### Worked example: volume per atom, shear modulus, bulk modulus and band gap for crystals that contain lanthanum

This exercise uses calculated data for 13 crystals that contain lanthanum. The table gives volume per atom, shear modulus, bulk modulus and band gap, obtained with PBE+D3(BJ) in VASP 6.6.1.

```
crystal   structure  volume per atom (Å³)  shear modulus (GPa)  bulk modulus (GPa)  band gap (eV)
LaYI6            R3                43.579                    6               10.42            2.7
LaAsI6           R3                40.940                    6               11.60            2.4
La2Se3         R-3m                31.898                   11               30.28            1.8
LaGaTe3        P3m1                34.477                   14               31.92            0.3
La2GeI2        C2/m                36.465                   14               24.51            0.3
LaYGeI2        P2/m                34.030                   16               26.24            0.1
LaYGeI2         R3m                34.037                   16               26.12            0.2
La3In    Cu3Au type                30.989                   21               41.76            0.0
LaYI2O2        Imma                24.600                   23               33.15            3.5
La3Pb    Cu3Au type                31.267                   25               44.84            0.0
La3Sn    Cu3Au type                30.549                   27               47.26            0.0
LaH2       fluorite                14.596                   33               65.65            0.0
LaAs      rock salt                28.672                   42               70.28            0.0
```

- Of the crystals in the table, 6 contain iodine. Their average shear modulus is 14 GPa. For the remaining crystals the average is 25 GPa.
- Next we compare the shear modulus with the bulk modulus. Crystals with a higher shear modulus mostly have a higher bulk modulus as well.
- An exception to the trend: LaYGeI2 (P2/m) has a higher shear modulus than LaGaTe3 (16 GPa against 14 GPa), but a lower bulk modulus (26.24 GPa against 31.92 GPa).

With PBE+D3(BJ), calculated band gaps usually come out smaller than measured band gaps.